The 20 crystals of three elements in the following table are characterised by their band gap and effective electron mass, each value being the result of a calculation with r2SCAN+rVV10 in VASP 6.6.1. Before these calculations were made, the structures had been relaxed with a different method, PBE+D3(BJ).

| crystal | band gap (eV) | electron mass (mₑ) |
|---|---|---|
| ScTaCl8 (P2) | 2.349 | 2.857 |
| MoTeSe (P-6m2) | 0.683 | 0.690 |
| CdGeI4 (Pm) | 2.124 | 0.650 |
| Mo2Se3S (P-3m1) | 0.515 | 0.576 |
| Hf2Se3S (P3m1) | 0.604 | 0.476 |
| HfSn3S8 (Cm) | 0.450 | 0.464 |
| HfSnS4 (P-3m1) | 1.207 | 0.454 |
| AgSbO2 (P4mm) | 0.810 | 0.451 |
| Mg4H2O5 (P-3m1) | 5.162 | 0.422 |
| CdSn5O6 (Cm) | 0.535 | 0.411 |
| CuPS2 (Pnma) | 0.441 | 0.380 |
| Sb8Se5S7 (Pm) | 1.071 | 0.373 |
| AgIO4 (I-42m) | 0.375 | 0.366 |
| AlB7As8 (Imm2) | 0.645 | 0.335 |
| SiPbP2 (P3m1) | 0.346 | 0.322 |
| GaBP2 (R3m) | 0.542 | 0.309 |
| InBrO (Pmmn) | 2.592 | 0.275 |
| Al2PN (P-6m2) | 0.716 | 0.157 |
| Ga8TeSe7 (P3m1) | 0.933 | 0.126 |
| Cd2PI (R3m) | 0.410 | 0.101 |

In this table the band gap does not follow the effective electron mass in any evident manner.